### Calculated surface energy, mean nearest-neighbour distance and work function for films that contain nickel

The table below lists the surface energy, mean nearest-neighbour distance and work function of 14 films that contain nickel, calculated with PBEsol in VASP.

```
crystal            crystal structure    film  surface energy (J/m²)  mean nearest-neighbour distance (Å)  work function (eV)
LuScNi2Sb2(11-20)                R3m   6.5 Å                  1.552                               2.5594               3.982
NiPdSn2(100)                  Pmn2_1   5.8 Å                  1.276                               2.5567               4.334
Al3Ni(010)                      C2/m   8.3 Å                  1.310                               2.5297               4.343
ZrNiSi2(100)                  Pmn2_1   3.9 Å                  1.710                               2.4052               4.368
NiCu5(100)                      C2/m   3.8 Å                  1.937                               2.4247               4.609
NiAuPdSn(11-20)                 P3m1   4.0 Å                  1.122                               2.5102               4.685
FeNi(110)                     P4/mmm   8.7 Å                  2.763                               2.4384               4.699
Fe3Ni2(100)                     C2/m  17.0 Å                  2.480                               2.3705               4.720
Al6NiPt2Ru3(010)                Cmmm   6.4 Å                  1.973                               2.5380               4.876
NiPdSi2(010)                    Pmmn   8.2 Å                  1.552                               2.3473               4.901
Fe4Ni(010)                      Fmmm   7.8 Å                  2.666                               2.4018               4.929
CoNiSi2(010)                  Pmn2_1  10.3 Å                  2.917                               2.2585               4.989
Fe2NiPt(110)                    Pmmm   4.2 Å                  2.193                               2.4405               5.057
NiPt(110)                     P4/mmm   9.5 Å                  2.434                               2.5640               5.428
```

NiPt(110) has the largest work function in the table, at 5.428 eV, whereas the smallest work function belongs to LuScNi2Sb2(11-20), at 3.982 eV. If the crystals are compared in pairs, the one with the higher surface energy usually also has the larger work function. Compare FeNi(110) with Fe2NiPt(110): FeNi(110) has the higher surface energy (2.763 J/m² against 2.193 J/m²) but the smaller work function (4.699 eV against 5.057 eV). For the 3 crystals that contain platinum, the mean work function comes to 5.120 eV. For all other crystals it is 4.596 eV.